Surface energy and mean nearest-neighbour distance for films that contain selenium

Below are surface energy and mean nearest-neighbour distance for 17 films that contain selenium. The values were computed with SevenNet-0, using SevenNet.

```
crystal           crystal structure    film  surface energy (J/m²)  mean nearest-neighbour distance (Å)
NiSe(11-20)                     R3m   4.9 Å                  0.340                               2.3169
Bi2SeO2(101)                 I4/mmm   7.5 Å                  0.352                               2.3559
CoSe(10-10)               NiAs type  12.3 Å                  0.301                               2.4016
GaAgSe2(110)                  I-42d   8.4 Å                  0.244                               2.4559
ZnCdSe2(010)                     Cm   4.1 Å                  0.201                               2.4622
Zn2TeSe(11-20)                 P3m1   6.3 Å                  0.205                               2.4811
TiSe(11-20)               NiAs type   5.0 Å                  0.658                               2.5231
Cu2TeSe(11-20)                P-6m2   8.1 Å                  0.035                               2.5265
Zn5Te4Se(11-20)                 R3m   4.2 Å                  0.153                               2.5429
Ge6TeSe5(010)                    Cm  17.8 Å                  0.214                               2.6011
TaPbSe2(11-20)                P-6m2   7.0 Å                  0.538                               2.6581
Ti9Se2(010)                    Pbam   7.7 Å                  1.216                               2.6951
SnPb2SeS2(11-20)               P3m1   8.5 Å                  0.160                               2.7191
NaGdSeS(11-20)                  R3m   6.1 Å                  0.791                               2.7482
BaPbSeS(11-20)                  R3m   9.0 Å                  0.335                               2.8393
CaSe(001)                 rock salt  14.7 Å                  0.321                               2.9484
Pb3Se2S(010)                   Immm   9.1 Å                  0.175                               2.9685
```

In this table, mean nearest-neighbour distance does not follow surface energy in any clear way. Of the crystals listed, 4 contain tellurium. Their mean surface energy is 0.152 J/m², against 0.433 J/m² for the others. The surface energy of NiSe(11-20) (0.340 J/m²) is close to that of BaPbSeS(11-20) (0.335 J/m²). Their mean nearest-neighbour distances differ clearly: 2.3169 Å against 2.8393 Å.